The following table gives the electron affinity, ionisation energy and surface energy for 9 films that contain strontium. These values come from PBE calculations carried out in SIESTA 5.4.2.

| crystal | crystal structure | film | electron affinity (eV) | ionisation energy (eV) | surface energy (J/m²) |
|---|---|---|---|---|---|
| SrCu2O3(100) | Pmmn | 6.0 Å | 3.8 | 3.83 | 0.93 |
| SrCo2SeC(100) | I4mm | 7.2 Å | 3.3 | 3.43 | 0.85 |
| SrCuO2(001) | Cmcm | 8.0 Å | 3.2 | 3.71 | 0.82 |
| Sr2HfSnO6(100) | I4/m | 11.5 Å | 3.1 | 5.72 | 1.18 |
| SrCa2BiP(110) | P4/mmm | 6.1 Å | 2.8 | 3.40 | 0.45 |
| SrCaTi2O6(100) | I-42m | 5.5 Å | 2.1 | 5.26 | 0.88 |
| SrMgO2(001) | Pnma | 5.7 Å | 1.7 | 4.87 | 1.06 |
| Sr2PH(11-20) | P3m1 | 6.6 Å | 1.7 | 2.87 | 0.65 |
| BaSrBi(010) | Imm2 | 10.6 Å | 1.0 | 1.04 | 0.53 |

Where the surface energy is higher, the ionisation energy is usually higher too. Compared with SrCaTi2O6(100), SrCu2O3(100) has a higher surface energy (0.93 J/m² against 0.88 J/m²) but a lower ionisation energy (3.83 eV against 5.26 eV), contrary to the trend. Of the crystals in the table, Sr2HfSnO6(100) has the highest surface energy (1.18 J/m²) and SrCa2BiP(110) the lowest surface energy (0.45 J/m²).